**Crystals of space group R3m that contain phosphorus: basal-plane lattice thermal conductivity at 300 K, mean nearest-neighbour distance, formation energy and density**

The table below lists the basal-plane lattice thermal conductivity at 300 K, mean nearest-neighbour distance, formation energy and density of 7 crystals of space group R3m that contain phosphorus, all calculated with PET-OMat-S in UPET.

```
crystal    basal-plane lattice thermal conductivity at 300 K (W/(m K))  mean nearest-neighbour distance (Å)  formation energy (eV/atom)  density (g/cm³)
In5SbAs3P                                                            8                               2.6702                      −0.186              5.2
In7As6P                                                             17                               2.6575                      −0.230              5.2
Al4Sb3P                                                             20                               2.5739                      −0.207              3.8
Ga7As6P                                                             25                               2.4657                      −0.339              4.9
Ga3B2P5                                                             30                               2.1450                      −0.186              3.8
Al4SbAs2P                                                           33                               2.4733                      −0.390              3.5
Al2Ga3P5                                                            48                               2.3828                      −0.504              3.3
```

A larger mean nearest-neighbour distance mostly comes with a lower basal-plane lattice thermal conductivity at 300 K in this table, though not in every case. Exceptions exist. For Al4SbAs2P, the mean nearest-neighbour distance is 2.4733 Å and the basal-plane lattice thermal conductivity at 300 K 33 W/(m K), for Ga7As6P they are 2.4657 Å and 25 W/(m K), so the mean nearest-neighbour distance of Al4SbAs2P is larger while its basal-plane lattice thermal conductivity at 300 K is higher.